Computed electron affinity, band gap and surface energy of films that contain germanium

The table lists electron affinity, band gap and surface energy for 11 films that contain germanium. I calculated all values with PBEsol in VASP.

```
crystal           crystal structure    film  electron affinity (eV)  band gap (eV)  surface energy (J/m²)
TiGe2O6(001)                   C2/c   5.2 Å                     4.7            2.8                    1.1
GeO2(101)                    rutile   9.7 Å                     5.7            1.7                    1.6
Ge5Te2Se2S(010)                  Cm   4.0 Å                     3.7            1.3                    0.2
MgGeAs2(010)                 Pna2_1   4.2 Å                     4.1            1.3                    0.5
CdCu2GeSe4(100)               I-42m  14.3 Å                     5.0            0.6                    0.7
GeSnTeSe(11-20)                 R3m   8.3 Å                     4.1            0.6                    0.3
Ge3TeSeS(11-20)                P3m1   9.9 Å                     4.1            0.5                    0.3
GePbSeS(100)                 Pmn2_1  10.2 Å                     4.0            0.5                    0.4
GeSnTe2(010)                     Cm   6.4 Å                     4.3            0.3                    0.4
Sc2CuGeN4(11-20)              P-6m2   6.8 Å                     3.8            0.2                    0.7
Si3GeC2(100)                   Imm2   8.0 Å                     5.0            0.2                    1.6
```

Crystals with a larger electron affinity mostly have a higher surface energy too. GeSnTeSe(11-20) and Sc2CuGeN4(11-20) go against this. GeSnTeSe(11-20) has the larger electron affinity (4.1 eV against 3.8 eV), yet its surface energy is lower: 0.3 J/m² against 0.7 J/m².

The electron affinity is largest for GeO2(101), with 5.7 eV, and smallest for Ge5Te2Se2S(010), with 3.7 eV. The 3 crystals that contain sulfur have a mean electron affinity of 3.9 eV. The others average 4.6 eV.